For 17 crystals that contain oxygen, the minimum direct gaps listed here come from calculations with PBEsol+U, carried out in SIESTA. Before these calculations, the crystal structures had been relaxed with a different method, PBE. The mean atomic mass listed in the table is not a result of the calculations. It follows directly from the chemical formula.

```
crystal,structure,mean atomic mass (u),minimum direct gap (eV)
HfTiO4,P-4m2,48.4,2.7
KLaHf2O6,Fm-3m,63.1,2.6
ZrHf2SiO8,Amm2,50.4,3.5
Ba2HfTiO6,P4/mmm,59.7,2.3
SrTi2PbO6,I4mm,48.7,2.4
ZrTiPb2O6,I4mm,64.9,2.8
HfMnO3,R3c,56.3,3.5
TiO2,Pnma,26.6,3.5
NaCuO,I4/mmm,34.2,1.6
BiFeO3,R3c,62.6,2.2
Na2H2SO,Pm,16.0,2.9
ZrHfO4,P-4m2,55.6,4.2
KZr2BiO6,C2/m,52.7,3.1
LiMg6AlO8,P4/mmm,19.2,3.9
SrTi2PbO6,I-42m,48.7,2.2
Sr3ZrTi2O9,P4/mmm,39.6,2.4
InAgW2O8,I-4,59.9,0.7
```

The largest minimum direct gap in the table belongs to ZrHfO4, at 4.2 eV, while InAgW2O8 sits at the other end with 0.7 eV. In this set of crystals, the mean atomic mass does not appear to depend in any clear way on the minimum direct gap.